The following table contains mean nearest-neighbour distance and refractive index for 12 crystals that contain boron. The values were calculated with the unnamed plane-wave code at the r2SCAN+D3(BJ) level.

| crystal | mean nearest-neighbour distance (Å) | long-wavelength refractive index |
|---|---|---|
| GaBP2 (Cm) | 2.0651 | 3.12 |
| AuBS2 (I-42d) | 2.0819 | 3.05 |
| BAs (zinc blende) | 2.0630 | 3.05 |
| B2AsP (Cm) | 1.9800 | 2.99 |
| CuBSe2 (I-42d) | 2.1517 | 2.97 |
| BP (wurtzite) | 1.9511 | 2.95 |
| CuBS2 (I-42d) | 2.0176 | 2.80 |
| NbBO4 (I4_1/amd) | 1.5608 | 2.33 |
| TaBO4 (I4_1/amd) | 1.5612 | 2.19 |
| BN (zinc blende) | 1.5594 | 2.11 |
| BSbO4 (I4_1/amd) | 1.5705 | 2.03 |
| CuBC4N4 (P-43m) | 1.2712 | 1.77 |

The largest mean nearest-neighbour distance in the table is found for CuBSe2 (2.1517 Å), the smallest for CuBC4N4 (1.2712 Å). Where the refractive index is higher, the mean nearest-neighbour distance is, as a rule, larger too. This tendency is not followed by BAs and CuBSe2. Although BAs has the higher refractive index (3.05 against 2.97), its mean nearest-neighbour distance is smaller (2.0630 Å against 2.1517 Å).